Calculated values of densities of states near the Fermi level for 7 crystals with the rutile structure are collected in the table. The calculations used MS2 in VASP. The crystal structures were relaxed beforehand with another method, r2SCAN. Mean atomic masses are taken from the formula and are not results of the calculations.

```
crystal,DOS within 0.2 eV of the Fermi level (states/eV per atom),mean atomic mass (u)
IrSe2,1.14,116.72
IrS2,0.85,85.45
PtF2,0.74,77.69
IrO2,0.49,74.74
TiSe2,0.13,68.60
TiS2,0.06,37.33
VO2,0.36,27.65
```

IrSe2 shows the highest density of states near the Fermi level here (1.14 states/eV per atom), TiS2 the lowest (0.06 states/eV per atom). As a rule, a higher density of states near the Fermi level goes with a higher mean atomic mass in this table. Compare VO2 with TiSe2: VO2 has the higher density of states near the Fermi level, 0.36 states/eV per atom against 0.13 states/eV per atom, and still its mean atomic mass (27.65 u) is lower than that of TiSe2 (68.60 u).